### Crystals of space group R3m that contain oxygen: calculated maximum zone-centre phonon frequency without LO shift, minimum optical phonon frequency and band gap

Below are calculated values of the maximum zone-centre phonon frequency without LO shift, minimum optical phonon frequency and band gap for 9 crystals of space group R3m that contain oxygen. The method is PBE, and the program is VASP. The mean atomic mass depends only on the formula, not on the calculations.

| crystal | max. phonon at Γ, no LO shift (cm⁻¹) | min. optical phonon at Γ (cm⁻¹) | band gap (eV) | mean atomic mass (u) |
|---|---|---|---|---|
| ZrAlAg2BO6 | 1119.9 | -223.4 | 0.9 | 40.07 |
| MgTiO3 | 708.1 | -84.5 | 2.3 | 24.03 |
| MgAl2O4 | 751.8 | 216.9 | 4.4 | 20.32 |
| BaSrZr2O6 | 789.6 | -126.9 | 3.2 | 50.34 |
| In2O3 | 571.4 | 88.1 | 0.5 | 55.53 |
| Cu3AuSO | 571.9 | 27.7 | 1.1 | 72.61 |
| Ga2O3 | 660.7 | 120.3 | 1.7 | 37.49 |
| PbCO3 | 1337.0 | 52.9 | 3.3 | 53.44 |
| HgSnCO | 564.8 | 37.3 | 0.0 | 86.83 |

Of all crystals in the table, MgAl2O4 has the largest band gap, at 4.4 eV. The smallest band gap belongs to HgSnCO, at 0.0 eV. As a tendency, the band gap is larger in crystals whose maximum zone-centre phonon frequency without LO shift is higher. This does not hold for every pair. Compare ZrAlAg2BO6 with MgTiO3. The maximum zone-centre phonon frequency without LO shift is higher for ZrAlAg2BO6 (1119.9 cm⁻¹) than for MgTiO3 (708.1 cm⁻¹). Still, the band gap of ZrAlAg2BO6 is smaller, at 0.9 eV against 2.3 eV. The table gives imaginary frequencies as negative values. Where one appears, the structure is not stable in the form shown.